**Calculated elastic constant C13, c-axis Drude plasma energy and elastic constant C12 of crystals of space group I4/mmm**

We calculate the elastic constant C13, c-axis Drude plasma energy and elastic constant C12 of 7 crystals of space group I4/mmm with PBE, using VASP 6.6.1, and collect the results in the table below.

| crystal | C13 (GPa) | c-axis Drude plasma energy (eV) | C12 (GPa) |
|---|---|---|---|
| Au | 135.40 | 8.7 | 121 |
| NbMo2 | 143.61 | 6.7 | 143 |
| TiMo2 | 119.73 | 4.4 | 98 |
| HfH2 | 117.47 | 4.0 | 104 |
| Al3Mo2 | 106.85 | 3.7 | 142 |
| Hf2Zn | 94.98 | 3.4 | 61 |
| Al2Co | 110.43 | 2.8 | 146 |

Of all crystals in the table, Au has the highest c-axis Drude plasma energy (8.7 eV) and Al2Co the lowest (2.8 eV). Most crystals that have a higher elastic constant C13 also show a higher c-axis Drude plasma energy. Compare NbMo2 with Au: NbMo2 has the higher elastic constant C13, 143.61 GPa against 135.40 GPa, while its c-axis Drude plasma energy of 6.7 eV is lower than the 8.7 eV of Au.